Calculations with the unnamed plane-wave code at the PBEsol level furnish the maximum shift of a host atom, maximum gap near the Fermi level and defect formation energy of the 6 point defects in crystals that contain gold collected in the following table.

| crystal | crystal structure | defect | max. shift of a host atom (Å) | max. gap near the Fermi level (eV) | defect formation energy (eV) |
|---|---|---|---|---|---|
| Zr2AuIrSn2 | R3m | Sn vacancy (10-fold site), cell of 23 atoms | 0.074 | 0.463 | 4.550 |
| KAuS | Cmcm | Au interstitial, cell of 25 atoms | 0.586 | 1.321 | 2.366 |
| SrAu2O4 | I4_1/a | O interstitial, cell of 29 atoms | 0.696 | 1.647 | 1.418 |
| Cs4Au6S5 | P31m | Cs vacancy (13-fold site), cell of 29 atoms | 0.459 | 2.239 | 3.344 |
| AgAuO | Cmme | O vacancy, cell of 23 atoms | 0.526 | 0.785 | 0.513 |
| RbAuIBr2 | P-1 | Rb interstitial, cell of 31 atoms | 1.794 | 0.793 | -2.005 |

The defect formation energy is highest for the Sn vacancy in Zr2AuIrSn2, with 4.550 eV, and lowest for the Rb interstitial in RbAuIBr2, with -2.005 eV. In most cases, the crystal with the larger maximum shift of a host atom of a given pair is the one with the lower defect formation energy. Compare the Au interstitial in KAuS with the O vacancy in AgAuO. With 0.586 Å against 0.526 Å, the Au interstitial in KAuS has a larger maximum shift of a host atom, yet its defect formation energy of 2.366 eV is higher than the 0.513 eV of the O vacancy in AgAuO.